The volume per atom, bulk modulus and Poisson's ratio of crystals that contain aluminium

For 10 crystals that contain aluminium, the volume per atom, bulk modulus and Poisson's ratio were calculated with PBEsol using VASP, and the results are collected in the following table. These calculations say nothing about whether every crystal listed can actually be made, and some exist only on paper.

```
crystal    structure  volume per atom (Å³)  bulk modulus (GPa)  Poisson's ratio
Sc3AlN4         Cmmm                  10.5               219.7             0.21
InAlN2          R-3m                  10.4               214.7             0.24
Al8SbAs7        Pmm2                  23.7                69.3             0.27
Al3SbAsP      C222_1                  24.0                69.0             0.28
Al2BSbAs2      I-4m2                  21.5                76.1             0.28
AlRh2Ir       P4/mmm                  13.6               262.7             0.29
YAlO3            R32                  11.3               182.4             0.31
Al2CoNi         Cmmm                  11.5               182.7             0.32
NbAl2Ir       P4/mmm                  15.0               192.9             0.33
TiAlCoPt        P4mm                  13.5               196.8             0.42
```

In this set, AlRh2Ir stands at the top in bulk modulus, with 262.7 GPa, and Al3SbAsP at the bottom, with 69.0 GPa. Crystals with a higher bulk modulus tend to have a smaller volume per atom, although the relation is not strict. Not every pair follows this rule. With 262.7 GPa against 182.4 GPa, AlRh2Ir has a higher bulk modulus than YAlO3, but its volume per atom is larger: 13.6 Å³ compared with 11.3 Å³. The mean bulk modulus is 71.5 GPa among the 3 crystals that contain antimony and 207.4 GPa among those that do not.